For 14 point defects in crystals that contain bismuth, we calculate the substitution energy and maximum gap near the Fermi level with PBEsol, running the calculations in GPAW 26.7.0, and collect the results in the table below.

| crystal | crystal structure | defect | substitution energy (eV) | max. gap near the Fermi level (eV) |
|---|---|---|---|---|
| Bi2Sb2Te3Se3 | – | Cl-doped, sheet, cell of 20 atoms | −0.500 | 0.29 |
| GeBiSbSe4 | – | Mg-doped, sheet, cell of 28 atoms | −2.000 | 0.39 |
| SnBiSbSe4 | – | Cd-doped, sheet, cell of 28 atoms | 0.333 | 0.45 |
| Al8BiAs7 | Pmm2 | Ga-doped, cell of 32 atoms | 0.272 | 0.49 |
| BiSbTe3 | – | Cl-doped, sheet, cell of 20 atoms | −0.422 | 0.50 |
| GeBiSbTe4 | – | Sn-doped, sheet, cell of 28 atoms | −0.178 | 0.52 |
| AlFeBi2O6 | R3 | Cd-doped, cell of 40 atoms | 1.251 | 0.54 |
| BaMg2Bi2 | P-3m1 | Te-doped, cell of 30 atoms | −0.472 | 0.64 |
| ScBi2SbTe6 | – | Ga-doped, sheet, cell of 20 atoms | 0.321 | 0.68 |
| NbZn2BiN4 | Pm | Sn-doped, −0.75% biaxial strain in the (010) plane, cell of 32 atoms | −0.609 | 0.68 |
| MgTiBi2S6 | R3 | Cd-doped, cell of 30 atoms | 0.484 | 0.79 |
| Cs2AgBiBr6 | Fm-3m | I-doped, cell of 30 atoms | 0.418 | 0.94 |
| BiVO4 | I4_1/a | Pb-doped, cell of 24 atoms | 1.327 | 1.62 |
| ScBiO3 | R3c | Zr-doped, cell of 30 atoms | 1.312 | 2.90 |

Pb-doped BiVO4 has the highest substitution energy in the table, 1.327 eV, while Mg-doped GeBiSbSe4 has the lowest, −2.000 eV. Where the substitution energy is higher, the maximum gap near the Fermi level tends to be larger too. With a substitution energy of 0.333 eV, Cd-doped SnBiSbSe4 outranks Sn-doped NbZn2BiN4 at −0.609 eV. Its maximum gap near the Fermi level, however, comes out smaller: 0.45 eV for Cd-doped SnBiSbSe4 against 0.68 eV for Sn-doped NbZn2BiN4. The 3 crystals that contain oxygen have a mean substitution energy of 1.297 eV, while the others average −0.214 eV. All defects here carry no charge, and their energies assume that atoms are exchanged with the pure elements.